## Computed values for crystals that contain hydrogen: Debye temperature and elastic constant C12

This table lists the Debye temperature and elastic constant C12 of 12 crystals that contain hydrogen. All values were calculated with r2SCAN in VASP 6.6.1.

| crystal | elastic Debye temperature (K) | C12 (GPa) |
|---|---|---|
| ScH2 (fluorite) | 809.8 | 60.58 |
| Al3GaH12 (R-3m) | 697.2 | 14.80 |
| CaMgFeH6 (F-43m) | 686.8 | 28.60 |
| Sc3GaH12 (R-3m) | 431.1 | 18.15 |
| GaIn3H12 (R-3m) | 383.0 | 14.25 |
| CoPtH6 (R-3) | 364.8 | 24.62 |
| ZrH2 (I4/mmm) | 354.6 | 97.04 |
| KH (rock salt) | 321.0 | 5.79 |
| RbH (rock salt) | 198.7 | 4.06 |
| KMgBiH6 (P3m1) | 189.1 | 5.19 |
| CsH (rock salt) | 144.1 | 2.42 |
| Cs2PtH6 (Fm-3m) | 140.8 | 10.54 |

- A rough rule holds in this set. A higher elastic constant C12 tends to come with a higher Debye temperature. Treat it as a tendency only.
- The trend does not hold for every pair. Compare ZrH2 with Al3GaH12. The elastic constant C12 of ZrH2 is 97.04 GPa, that of Al3GaH12 is 14.80 GPa. But the Debye temperature of ZrH2 is lower, at 354.6 K against 697.2 K.
- For ScH2 the Debye temperature is 809.8 K. No crystal in the table goes above that. For Cs2PtH6 it is 140.8 K, and none goes below.